Here we have 9 crystals of space group P2_1/m that contain nickel, and for each one the table lists the lattice parameter b and volume per atom, all calculated with PBE in GPAW 26.7.0.

```
crystal   b (Å)  volume per atom (Å³)
ZrHfNiP   3.619                 16.55
NiPdSi2   3.410                 13.73
ZnAl2Ni   2.899                 14.33
NiPtSiGe  3.573                 14.64
NiPdGe2   3.525                 15.16
NiRuSiGe  3.136                 13.86
Al2Ni     2.805                 13.72
NiIrSiGe  3.535                 14.31
Ni2SiGe   3.403                 12.99
```

Nothing in the table has a lattice parameter b above that of ZrHfNiP, 3.619 Å, or below that of Al2Ni, 2.805 Å. On the whole, volume per atom and lattice parameter b go up together, in the sense that crystals whose volume per atom is larger mostly have a larger lattice parameter b.

Take ZnAl2Ni and NiPdSi2, though. The volume per atom of ZnAl2Ni is larger, 14.33 Å³ to 13.73 Å³, but its lattice parameter b, at 2.899 Å, is smaller than the 3.410 Å of NiPdSi2. Now ZnAl2Ni and NiIrSiGe are almost equal in volume per atom, 14.33 Å³ and 14.31 Å³, yet their lattice parameter b differs clearly, 2.899 Å against 3.535 Å.